## Results for point defects in crystals that contain magnesium: defect formation energy, maximum shift of a host atom and outward shift of the neighbours

Calculated values of defect formation energy, maximum shift of a host atom and outward shift of the neighbours are given below for 15 point defects in crystals that contain magnesium. All were obtained with MACE-MPA-0+D3(BJ) in MACE.

```
crystal	crystal structure	defect	defect formation energy (eV)	max. shift of a host atom (Å)	mean outward shift of neighbours (Å)
SrMg2Bi2	P-3m1	Mg-on-Sr antisite, cell of 30 atoms	2.22	0.120	-0.119
Mg6ZnCdO8	P4/mmm	Mg vacancy (site 3 of 3), cell of 31 atoms	5.68	0.161	0.138
Mg2SnO4	spinel	Mg vacancy, cell of 27 atoms	9.00	0.136	0.122
Mg3Zn5O8	Amm2	Mg vacancy (site 2 of 2), cell of 31 atoms	7.25	0.209	0.171
MgZn2O3	Cm	Mg vacancy (site 1 of 2), cell of 35 atoms	6.95	0.416	0.211
Mg2ZnCdO4	Cm	O vacancy (site 6 of 8), cell of 31 atoms	5.35	0.715	0.003
MgCl2	CdI2 type	Mg vacancy, +1% biaxial strain in the (0001) plane, cell of 26 atoms	7.12	0.134	0.117
MgCuO3	R-3	O vacancy, cell of 39 atoms	0.71	0.269	0.070
MgTi2CdO6	R3	Cd-on-Ti antisite (site 1 of 2), cell of 40 atoms	8.96	0.295	0.219
MgZnCd4Se6	Pm	Se vacancy (site 2 of 6), cell of 23 atoms	2.57	0.740	-0.347
MgZnCd2S4	P3m1	S vacancy (next to 1 Mg and 3 Zn), cell of 31 atoms	4.19	0.790	-0.048
Mg5ZnO6	P31m	O vacancy (site 2 of 3), cell of 35 atoms	6.88	0.052	-0.050
MgZn5O6	P3m1	O vacancy (site 4 of 6), cell of 35 atoms	4.24	0.329	-0.265
Mg3ZnO4	Pm-3m	O vacancy (next to 6 Mg), cell of 31 atoms	7.81	0.007	0.007
MgZnHgTe3	P3m1	Hg vacancy, cell of 23 atoms	0.88	0.403	-0.358
```

Of the crystals listed, the Cd-on-Ti antisite in MgTi2CdO6 has the largest outward shift of the neighbours, at 0.219 Å, and the Hg vacancy in MgZnHgTe3 the smallest, at -0.358 Å. A larger outward shift of the neighbours mostly goes with a higher defect formation energy. An exception is seen for the O vacancy in MgCuO3 and the O vacancy in MgZn5O6: the O vacancy in MgCuO3 has the larger outward shift of the neighbours of the two (0.070 Å against -0.265 Å), yet its defect formation energy is lower (0.71 eV against 4.24 eV). The energies listed are for neutral defects, with the pure elements as the source and sink of atoms.